In this section I turn to 19 crystals that contain manganese. Their density of states near the Fermi level and net spin moment per atom, as listed below, come from calculations with PW91 that I carried out in GPAW 26.7.0. I did not relax the structures with the method used for the properties but beforehand, with PBE.

```
crystal	DOS within 0.2 eV of the Fermi level (states/eV per atom)	net moment per atom (μB)
MnCoPd3Pt3 (P-4m2)	1.192	0.93
MnCoNi3Pd3 (P-4m2)	1.096	1.10
MnFeNiPd (Pmmm)	1.060	1.83
MnIr3N (Pm-3m)	0.855	0.94
MnMoCS (P-6m2)	0.844	0.55
MnFe2Ni3 (P2/m)	0.778	1.73
KMnP (P4/nmm)	0.745	0.54
Mn2CoCuGe2 (P-6m2)	0.714	0.99
HfMnIn2Si2 (P-3m1)	0.654	0.50
MnSi (P2_13)	0.625	0.47
Mn2AlB2 (Cmmm)	0.568	0.11
Mn2TeS (R3m)	0.545	2.41
Mn2BiSb (P-6m2)	0.532	1.70
MnRh2Ge (Heusler)	0.527	1.17
MnO (rock salt)	0.468	2.37
MnCoB8 (P2/m)	0.357	0.10
MnGaCu2Se4 (I-4)	0.343	0.50
MnCo2Ge (Heusler)	0.332	1.25
MnBO3 (R-3c)	0.253	0.80
```

- The density of states near the Fermi level ranges from 0.253 states/eV per atom for MnBO3 to 1.192 states/eV per atom for MnCoPd3Pt3.
- I have looked for a pattern linking density of states near the Fermi level and net spin moment per atom in these data and found none that is clear.
- If I take only the 3 crystals that contain palladium, the mean density of states near the Fermi level comes to 1.116 states/eV per atom. The remaining crystals give a mean of 0.571 states/eV per atom.